Calculated formation energy, band gap and volume per atom of crystals that contain zinc

For 6 crystals that contain zinc, the table gives formation energy, band gap and volume per atom. The values come from PBEsol calculations run in Quantum ESPRESSO. The mean atomic mass is not a calculated result. It follows from the formula.

```
crystal	formation energy (eV/atom)	band gap (eV)	volume per atom (Å³)	mean atomic mass (u)
Y4MgZnS8 (F-43m)	-1.83	1.040	23.5	50.1
ZnCr4FeS8 (F-43m)	-0.67	0.000	17.1	41.8
Zn3Te2Se (P-3m1)	-0.23	0.000	21.1	88.4
Li7Zn (P-6m2)	-0.03	0.000	17.6	14.2
ZnCoRuGe (F-43m)	-0.17	0.000	12.3	74.5
Zn3CuO4 (Cm)	-1.17	0.000	11.7	40.5
```

Crystals with a higher formation energy mostly have a smaller band gap. The formation energy is highest for Li7Zn and lowest for Y4MgZnS8, at -0.03 eV/atom and -1.83 eV/atom respectively. Band gaps calculated with PBEsol are usually smaller than measured ones.